We run UPET 0.3.1 with PET-OMat-S on 11 crystals of space group P4/mmm and report their calculated elastic constant C11, longitudinal speed of sound and maximum zone-centre phonon frequency without LO shift in the table.

<table>
<tr><th>crystal</th><th>C11 (GPa)</th><th>longitudinal speed of sound (km/s)</th><th>max. phonon at Γ, no LO shift (cm⁻¹)</th></tr>
<tr><td>K2LiFeH6</td><td>68.73</td><td>5.7</td><td>1649.85</td></tr>
<tr><td>AlCo2Ir</td><td>312.03</td><td>5.3</td><td>314.49</td></tr>
<tr><td>TiFe3</td><td>258.10</td><td>5.8</td><td>301.64</td></tr>
<tr><td>MnNi6Pt5</td><td>330.04</td><td>4.6</td><td>254.47</td></tr>
<tr><td>Ta3NbMo4</td><td>292.25</td><td>4.9</td><td>237.88</td></tr>
<tr><td>Fe4CoPd5</td><td>273.22</td><td>4.9</td><td>236.09</td></tr>
<tr><td>Zr2NiPt</td><td>152.42</td><td>4.0</td><td>214.78</td></tr>
<tr><td>CuAg2Rh</td><td>193.48</td><td>4.2</td><td>199.63</td></tr>
<tr><td>InCu2Au</td><td>148.11</td><td>3.6</td><td>178.20</td></tr>
<tr><td>La2ZnAg</td><td>71.89</td><td>3.3</td><td>112.19</td></tr>
<tr><td>GeSnTeS</td><td>85.01</td><td>4.0</td><td>109.53</td></tr>
</table>

At 5.8 km/s, the longitudinal speed of sound of TiFe3 exceeds that of every other crystal here, and at 3.3 km/s, the longitudinal speed of sound of La2ZnAg falls below all the rest. Crystals with a higher longitudinal speed of sound mostly have a higher maximum zone-centre phonon frequency without LO shift as well. An exception is Fe4CoPd5, whose longitudinal speed of sound of 4.9 km/s is higher than that of MnNi6Pt5 (4.6 km/s), while its maximum zone-centre phonon frequency without LO shift, 236.09 cm⁻¹, is lower than that of MnNi6Pt5, 254.47 cm⁻¹. Despite a similar longitudinal speed of sound, 5.7 km/s for K2LiFeH6 and 5.8 km/s for TiFe3, the two differ clearly in the maximum zone-centre phonon frequency without LO shift: 1649.85 cm⁻¹ against 301.64 cm⁻¹. Averaged over the 3 crystals that contain iron, the longitudinal speed of sound comes to 5.5 km/s, against 4.2 km/s for the rest.